Mean nearest-neighbour distance, shear modulus and Debye temperature for crystals of space group Immm

The table lists 8 crystals of space group Immm with their mean nearest-neighbour distance, shear modulus and Debye temperature. All values were calculated with PET-MAD-S 1.6 in UPET.

```
crystal   mean nearest-neighbour distance (Å)  shear modulus (GPa)  elastic Debye temperature (K)
Ga2InN3                                  2.11               117.71                         587.75
Ti2VC3                                   2.13               163.97                         868.04
HfTi2CN2                                 2.17               164.43                         670.96
Y2In3N5                                  2.34                95.11                         501.37
AlMo3                                    2.65               103.94                         466.74
VPd2                                     2.67                78.69                         380.05
GaIn2S3                                  2.73                26.79                         272.30
Na9SbP2                                  3.01                15.82                         299.89
```

In most cases, the crystal with the larger mean nearest-neighbour distance has the lower Debye temperature. Some pairs break this pattern. Against the trend, the Debye temperature of Ti2VC3 is higher than that of Ga2InN3, at 868.04 K against 587.75 K. This holds although the mean nearest-neighbour distance of Ti2VC3 is larger, at 2.13 Å against 2.11 Å. Ga2InN3 and Ti2VC3 agree closely in mean nearest-neighbour distance, with 2.11 Å and 2.13 Å. They differ clearly in Debye temperature, with 587.75 K and 868.04 K.